Calculations with PBEsol in CP2K have given us the minimum direct gap, ionisation energy and electron affinity of 6 films that contain aluminium, which are set out in the table below. The structures used here were relaxed beforehand with LDA.

```
crystal	crystal structure	film	minimum direct gap (eV)	ionisation energy (eV)	electron affinity (eV)
Al3As2P(100)	I-4m2	7.9 Å	1.55	5.55	4.5
AlGa4P5(11-20)	R3m	7.6 Å	1.54	5.49	4.4
Al3GaAsP3(11-20)	R3m	9.7 Å	1.14	5.45	4.7
Al2Ga2As3P(11-20)	R3m	9.8 Å	1.15	5.09	4.4
Al3Sb2As(010)	Imm2	19.0 Å	0.94	4.82	4.3
YScAlN3(11-20)	P3m1	7.9 Å	0.92	3.17	2.5
```

On the whole, crystals with a higher ionisation energy also tend to have a larger minimum direct gap, although the trend is not without exceptions. This tendency does not hold everywhere. Al3GaAsP3(11-20) has a higher ionisation energy than Al2Ga2As3P(11-20) (5.45 eV against 5.09 eV), yet its minimum direct gap of 1.14 eV is smaller than the 1.15 eV of Al2Ga2As3P(11-20). The largest minimum direct gap in the table belongs to Al3As2P(100) (1.55 eV), and the smallest to YScAlN3(11-20) (0.92 eV).